Crystals that contain nickel, volume per atom and Fermi velocity from calculation

The table lists the calculated volume per atom and Fermi velocity of 13 crystals that contain nickel, obtained with r2SCAN in VASP.

| crystal | volume per atom (Å³) | mean Fermi velocity (×10⁵ m/s) |
|---|---|---|
| In2Ni (antifluorite) | 19.570 | 10.088 |
| NiBi (rock salt) | 19.782 | 8.937 |
| NiPdSi2 (P4mm) | 12.837 | 6.515 |
| NiHg2 (P4/mmm) | 19.566 | 5.890 |
| InNiAg2 (P3m1) | 16.974 | 5.767 |
| NiAg3 (Cu3Au type) | 15.529 | 5.002 |
| NiIrSi2 (P4mm) | 12.675 | 4.730 |
| NiB (NiAs type) | 8.400 | 4.356 |
| FeNiPt2 (P3m1) | 13.633 | 3.630 |
| CoNi2 (CdI2 type) | 10.565 | 3.579 |
| NiPt2Rh (P3m1) | 14.147 | 3.576 |
| CoNiSiSn (P4mm) | 13.673 | 3.545 |
| LiNiO2 (R-3m) | 8.282 | 1.808 |

Among these crystals the volume per atom is largest for NiBi (19.782 Å³) and smallest for LiNiO2 (8.282 Å³). A higher Fermi velocity tends to go with a larger volume per atom. Although the Fermi velocity of NiIrSi2 is higher than that of NiPt2Rh (4.730 ×10⁵ m/s against 3.576 ×10⁵ m/s), its volume per atom is smaller (12.675 Å³ against 14.147 Å³).